The following values of change in volume per atom and substitution energy for 9 gallium-doped crystals are calculated, not measured. The calculations used PBEsol as implemented in the unnamed plane-wave code.

```
crystal   crystal structure                      defect  change in volume (%)  substitution energy (eV)
TiAlCu2             Heusler  Ga-doped, cell of 32 atoms                 −0.13                     0.196
Ag2GeS3              Cmc2_1  Ga-doped, cell of 36 atoms                 −0.39                    −0.451
Mg2SnSe3               Immm  Ga-doped, cell of 30 atoms                 −2.11                     0.080
SiC             zinc blende  Ga-doped, cell of 54 atoms                  0.71                     2.631
AlFeCo2             Heusler  Ga-doped, cell of 32 atoms                  0.06                     0.430
Co2CuS4              spinel  Ga-doped, cell of 28 atoms                  1.77                    −0.560
GeSn            zinc blende  Ga-doped, cell of 32 atoms                 −1.49                    −0.031
LaRhSi3                I4mm  Ga-doped, cell of 25 atoms                  0.68                     0.213
InPd3                I4/mmm  Ga-doped, cell of 32 atoms                 −0.97                     0.000
```

The substitution energy ranges from −0.560 eV for Ga-doped Co2CuS4 to 2.631 eV for Ga-doped SiC. The substitution energy shows no obvious dependence on the change in volume per atom across the table.